Below are volume per atom and density of 14 crystals of space group I4/mmm. They come from PBE calculations run in VASP 6.6.1. Unlike the other columns, the mean atomic mass follows from the formula and was not calculated.

| crystal | volume per atom (Å³) | mean atomic mass (u) | density (g/cm³) |
|---|---|---|---|
| MgSi2C2 | 15.6 | 20.9 | 2.2 |
| SiB5 | 8.9 | 13.7 | 2.6 |
| NaY3 | 32.5 | 72.4 | 3.7 |
| Be2Cd2O | 22.1 | 51.8 | 3.9 |
| BaZn | 42.5 | 101.4 | 4.0 |
| B3I | 14.6 | 39.8 | 4.5 |
| Ge2S | 18.8 | 59.1 | 5.2 |
| Ge2Sb2Te | 26.8 | 103.3 | 6.4 |
| Tl2CuO4 | 13.1 | 76.6 | 9.7 |
| Lu2BiN2 | 19.4 | 117.4 | 10.0 |
| Ru2Sn | 16.1 | 106.9 | 11.0 |
| Ta2Sn | 19.3 | 160.2 | 13.8 |
| Pd2Ir | 15.1 | 135.0 | 14.8 |
| W3Si | 15.4 | 144.9 | 15.6 |

Knowing the mean atomic mass of a crystal here says little about its volume per atom. Averaged over the 3 crystals that contain silicon, the volume per atom is 13.3 Å³. The remaining crystals give 21.8 Å³.